Crystals that contain manganese: computed maximum atomic spin moments

Below you find the maximum atomic spin moments for 17 crystals that contain manganese. The numbers are calculated values. We used LDA in GPAW. Before these calculations, the structures had been relaxed with PBEsol. Mean atomic mass comes straight from the chemical formula, not from the calculations.

\begin{tabular}{lrr}
\hline
crystal & max. spin moment of an atom (μB) & mean atomic mass (u) \\
\hline
MnFe2Pd4Pt5 (Pmm2) & 3.6 & 131 \\
MnPtSb (P-43m) & 3.6 & 124 \\
MnGaInTe4 (I-4) & 4.0 & 107 \\
MnFe2Ni5Pd4 (Pmm2) & 3.5 & 74 \\
MnSe2 (Pa-3) & 1.1 & 71 \\
Mn2ZnSe4 (spinel) & 3.2 & 70 \\
Mn3Se2S (C2/m) & 3.9 & 59 \\
MnFeCo3Ni3 (R-3m) & 2.5 & 58 \\
MnFeCo (I4mm) & 2.1 & 57 \\
MnFe2 (C2/m) & 1.0 & 56 \\
MnCoAs2P2 (P2/m) & 0.5 & 54 \\
MnSnO3 (R-3) & 4.3 & 44 \\
MnS (Cmc2\_1) & 3.7 & 43 \\
MnP (Pnma) & 1.0 & 43 \\
BaSrMn2F12 (R-3m) & 2.7 & 35 \\
Mn3O4 (I4\_1/amd) & 4.1 & 33 \\
MnB2 (P6/mmm) & 2.0 & 26 \\
\hline
\end{tabular}

MnSnO3 has the largest maximum atomic spin moment in the table, at 4.3 μB. MnCoAs2P2 has the smallest maximum atomic spin moment, at 0.5 μB. There is no clear link between the mean atomic mass and the maximum atomic spin moment here.